For 13 crystals that contain oxygen, the table gives the mean nearest-neighbour distance, density and band gap. The calculations used r2SCAN-L as implemented in VASP.

```
crystal            mean nearest-neighbour distance (Å)  density (g/cm³)  band gap (eV)
HfSiO4 (I4_1/amd)                                 1.71             6.98            5.6
PNO (I2_12_12_1)                                  1.58             2.73            5.4
Hf2SiGeO8 (I-4m2)                                 1.76             7.25            5.1
SiSn3O8 (P3)                                      1.80             3.32            2.5
SnO2 (P6_322)                                     1.94             3.51            2.2
TiO2 (rutile)                                     1.95             4.22            1.9
GeO2 (rutile)                                     1.89             6.12            1.8
Ge3Se4O2 (P1)                                     2.06             4.45            1.4
CaZnO2 (P-4m2)                                    2.08             4.35            1.4
CdO (CsCl type)                                   2.52             8.62            0.0
Lu2CuO4 (I4/mmm)                                  2.08             9.55            0.0
SrLiO2 (P4/mmm)                                   2.12             3.98            0.0
ZrO (P-62m)                                       2.19             6.88            0.0
```

The largest mean nearest-neighbour distance in the table is that of CdO, 2.52 Å. The smallest is that of PNO, 1.58 Å. There is a tendency for the mean nearest-neighbour distance to decrease as the band gap increases. HfSiO4 and PNO go against this tendency. The band gap of HfSiO4 is larger (5.6 eV against 5.4 eV), yet its mean nearest-neighbour distance is larger (1.71 Å against 1.58 Å).